On the surface energy and maximum atomic spin moment of films with (100) faces that contain oxygen

Calculations with PBE in VASP provide the surface energy and maximum atomic spin moment of 6 films with (100) faces that contain oxygen, which are set out in the table below.

| crystal | crystal structure | film | surface energy (J/m²) | max. spin moment of an atom (μB) |
|---|---|---|---|---|
| MnO2(100) | rutile | 4.5 Å | 0.819 | 2.79 |
| CaMnO3(100) | Pnma | 5.4 Å | 0.824 | 2.62 |
| NbVO4(100) | I-4m2 | 5.8 Å | 0.667 | 1.52 |
| VO2(100) | P4_2/mnm | 9.2 Å | 0.460 | 1.38 |
| TiWO4(100) | Imm2 | 4.0 Å | 0.387 | 0.94 |
| BaSrCuO3(100) | Pmmn | 7.4 Å | 0.967 | 0.08 |

For the crystals considered here, knowing the maximum atomic spin moment says little about the surface energy, as no consistent relation between them can be seen. The highest surface energy in the table is found for BaSrCuO3(100), namely 0.967 J/m², and the lowest for TiWO4(100), namely 0.387 J/m².